**A look at c-axis Drude plasma energy, c-axis product of resistivity and mean free path and density of states near the Fermi level in crystals of space group I4/mcm**

None of the values below were measured. The c-axis Drude plasma energy, c-axis product of resistivity and mean free path and density of states near the Fermi level of these 9 crystals of space group I4/mcm were calculated with PBEsol in the unnamed plane-wave code.

| crystal | c-axis Drude plasma energy (eV) | c-axis product of resistivity and mean free path (×10⁻¹⁶ Ω m²) | DOS within 0.2 eV of the Fermi level (states/eV per atom) |
|---|---|---|---|
| Sc2Co | 2.5 | 20.053 | 1.22 |
| VSb2 | 3.6 | 11.791 | 0.83 |
| Ta2Co | 3.7 | 12.529 | 0.83 |
| CoSn2 | 3.7 | 19.767 | 0.49 |
| Zr2Ir | 3.7 | 11.041 | 1.18 |
| Hf2Al | 4.5 | 8.668 | 1.01 |
| CuIr2 | 5.7 | 4.944 | 1.40 |
| InAu2 | 7.7 | 10.338 | 0.29 |
| Mg2Ge | 9.2 | 7.074 | 0.39 |

- Sc2Co tops the list for c-axis product of resistivity and mean free path with 20.053 ×10⁻¹⁶ Ω m², while CuIr2 comes last with 4.944 ×10⁻¹⁶ Ω m².
- By and large, the larger the c-axis product of resistivity and mean free path, the lower the c-axis Drude plasma energy.
- CoSn2 and VSb2 go against this tendency. CoSn2 has the larger c-axis product of resistivity and mean free path (19.767 ×10⁻¹⁶ Ω m² against 11.791 ×10⁻¹⁶ Ω m²), yet its c-axis Drude plasma energy is higher than that of VSb2: 3.7 eV compared with 3.6 eV.
- Split the table in two. The 3 crystals that contain cobalt average 17.450 ×10⁻¹⁶ Ω m² in c-axis product of resistivity and mean free path, the remainder 8.976 ×10⁻¹⁶ Ω m².